The table lists the effective electron mass and effective hole mass of 18 crystals of four elements. The values were calculated with PBEsol in Quantum ESPRESSO. The mean atomic mass comes from the formula alone, not from the calculations.

| crystal | structure | electron mass (mₑ) | mean atomic mass (u) | hole mass (mₑ) |
|---|---|---|---|---|
| CaZrGa2O6 | R32 | 0.815 | 36.67 | 1.19 |
| SiGeP2O | Cc | 0.395 | 35.73 | 0.65 |
| Li4Si2PN3 | Amm2 | 0.331 | 15.69 | 0.88 |
| AlGaSbP | P222_1 | 0.101 | 62.36 | 0.16 |
| YSc2Al2N5 | C2/m | 0.313 | 30.28 | 0.42 |
| Ca2Zn2S3O | Pmm2 | 0.270 | 40.39 | 0.45 |
| K2CdCl2F2 | I4/mmm | 0.524 | 42.79 | 0.70 |
| Mg4Pb4SeS7 | Cm | 0.618 | 76.84 | 0.38 |
| Al6SbAs2P3 | C2 | 0.277 | 43.87 | 0.27 |
| TiSnPb2S6 | Amm2 | 1.117 | 77.33 | 1.46 |
| BaCdAsF | P4/nmm | 0.245 | 85.92 | 0.35 |
| La4SeSO4 | C2/m | 0.871 | 73.07 | 1.12 |
| MgPbSeS | R3m | 0.267 | 85.63 | 0.29 |
| BaCaTi2O6 | Amm2 | 0.669 | 36.91 | 1.27 |
| AlIn3B2N6 | Cm | 0.209 | 39.76 | 0.38 |
| ZrTi2Pb3O9 | Cmmm | 0.692 | 63.50 | 0.46 |
| WSiSn2O8 | R3m | 0.668 | 48.11 | 3.17 |
| K2HgCl2F2 | I4/mmm | 0.681 | 55.38 | 0.54 |

Among these crystals, the effective electron mass is largest for TiSnPb2S6 and smallest for AlGaSbP. The values are 1.117 mₑ and 0.101 mₑ. The table shows a tendency. The larger the effective electron mass, the larger the effective hole mass, in most cases.

The tendency does not hold for La4SeSO4 and WSiSn2O8. The effective electron mass of La4SeSO4 is larger: 0.871 mₑ against 0.668 mₑ. But its effective hole mass is smaller: 1.12 mₑ against 3.17 mₑ. BaCaTi2O6 and WSiSn2O8 have nearly the same effective electron mass, 0.669 mₑ and 0.668 mₑ. Their effective hole mass differs clearly, at 1.27 mₑ and 3.17 mₑ.